### The layer spacing, band gap, energy above the bulk and mean nearest-neighbour distance of sheets that contain tin

The table below holds the layer spacing, band gap, energy above the bulk and mean nearest-neighbour distance of 10 sheets that contain tin, obtained from PBE+D3(BJ) calculations performed in GPAW 26.7.0.

```
crystal         form  layer spacing (Å)  band gap (eV)  energy above the bulk (J/m²)  mean nearest-neighbour distance (Å)
Sn2Se3S     3 layers               5.99           0.67                          0.36                                 2.66
NbSnSe2S2   2 layers               5.78           0.00                          0.46                                 2.53
Pt2SnSe5S   2 layers               5.41           0.68                          0.53                                 2.50
Pt2SnS6     2 layers               5.46           1.46                          0.38                                 2.42
NbSn2Se2S4  2 layers               5.88           0.00                          0.38                                 2.53
TiSnSeS3    2 layers               5.80           0.00                          0.41                                 2.49
SnPb3O4     2 layers               5.88           1.63                          0.49                                 2.20
HgSnSe3     3 layers               9.26           0.00                          0.43                                 2.72
SnPbBr6     2 layers               6.05           1.66                          0.19                                 2.69
CuSnO2      4 layers               4.30           0.00                          0.39                                 2.03
```

With similar band gaps of 1.63 eV and 1.66 eV, SnPb3O4 and SnPbBr6 still differ markedly in energy above the bulk: 0.49 J/m² against 0.19 J/m². No consistent trend connects the band gap with the energy above the bulk here.